## Computed mean nearest-neighbour distance and density of selected crystals that contain hafnium

The mean nearest-neighbour distance and density of 13 crystals that contain hafnium were obtained from vdW-DF-cx calculations performed with SIESTA and are collected in the table. Unlike the other quantities, the mean atomic mass follows from the composition alone and was not obtained from the calculations.

```
crystal              mean nearest-neighbour distance (Å)  mean atomic mass (u)  density (g/cm³)
HfCd2 (cubic Laves)                               2.9410                 134.4           11.009
ZrHfSe4 (P2_1/m)                                  2.6976                  97.6            7.074
ZrHf2NbSi4 (Pmmm)                                 2.6840                  81.7            7.946
Hf2Ni (I4/mcm)                                    2.6651                 138.6           13.216
HfNbMo2S8 (P-6m2)                                 2.4627                  60.0            5.285
HfVW2S8 (Pmm2)                                    2.4150                  71.1            6.458
ZrHfN2 (C2/m)                                     2.2643                  74.4           10.521
HfTaC2 (R-3m)                                     2.2525                  95.9           13.668
HfTaMoC3 (C2/m)                                   2.2185                  81.9           12.173
Zr2HfO6 (I4/mmm)                                  2.1957                  50.8            7.733
HfMo3N4 (C2/m)                                    2.1771                  65.3           10.450
BaCaHf2O6 (P4mm)                                  2.1677                  63.0            7.396
HfV2CN2 (P3m1)                                    2.1085                  53.4            9.061
```

The largest mean nearest-neighbour distance in the table is found for HfCd2 (2.9410 Å), and the smallest for HfV2CN2 (2.1085 Å). A larger mean nearest-neighbour distance is, in most cases, accompanied by a higher mean atomic mass. Not every pair fits. For HfNbMo2S8 the mean nearest-neighbour distance is 2.4627 Å and the mean atomic mass is 60.0 u. For HfTaMoC3 they are 2.2185 Å and 81.9 u. The mean atomic mass of HfNbMo2S8 is lower, although its mean nearest-neighbour distance is larger. A further exception is observed for ZrHfSe4 and Hf2Ni: the mean nearest-neighbour distance of ZrHfSe4 is larger (2.6976 Å against 2.6651 Å), but its mean atomic mass is lower than that of Hf2Ni (97.6 u against 138.6 u). The mean nearest-neighbour distance of ZrHfSe4, 2.6976 Å, is close to that of Hf2Ni, 2.6651 Å. The mean atomic mass, however, is 97.6 u for ZrHfSe4 and 138.6 u for Hf2Ni.